Here we turn to 13 crystals that contain oxygen, whose maximum zone-centre phonon frequency without LO shift, mean nearest-neighbour distance and effective hole mass were calculated with r2SCAN+D3(BJ)-ATM. All calculations were made in the unnamed code, and the table below sets out the results. Whether all of these crystals can be made is not something a calculation of this kind can show, and some are known only on paper.

```
crystal     structure  max. phonon at Γ, no LO shift (cm⁻¹)  mean nearest-neighbour distance (Å)  hole mass (mₑ)
AsPO4            Cmcm                                1139.2                               1.6227             0.6
Si3SnO8          Immm                                 951.0                               1.7954             1.3
LiScO2       P6_3/mmc                                 943.8                               1.8485             1.2
NbAlO4           Pbcn                                 862.6                               1.8804             1.5
LiAg3O2          R-3m                                 830.2                               1.9110             0.6
HfZn2SiO6          R3                                 814.5                               1.8565             3.0
TeSeO6            R-3                                 800.1                               1.8102             2.2
CaAlNO         Pmc2_1                                 744.8                               1.9350             1.2
AlGaAu2O4        R-3m                                 741.3                               1.9907             0.4
ScNbO4          P-4m2                                 669.8                               2.0046             1.3
LiAuO          I4/mmm                                 582.6                               1.9878             1.7
MgZn2Cd3O6       P31m                                 565.7                               2.0130             0.6
ThO2         fluorite                                 453.7                               2.4217             1.2
```

Of all the crystals in the table, AsPO4 has the highest maximum zone-centre phonon frequency without LO shift, 1139.2 cm⁻¹, and ThO2 the lowest, 453.7 cm⁻¹. Crystals with a higher maximum zone-centre phonon frequency without LO shift tend to have a smaller mean nearest-neighbour distance, though the rule is not without exceptions. NbAlO4 is an exception: its maximum zone-centre phonon frequency without LO shift is higher than that of TeSeO6 (862.6 cm⁻¹ against 800.1 cm⁻¹), yet its mean nearest-neighbour distance is larger, 1.8804 Å against 1.8102 Å.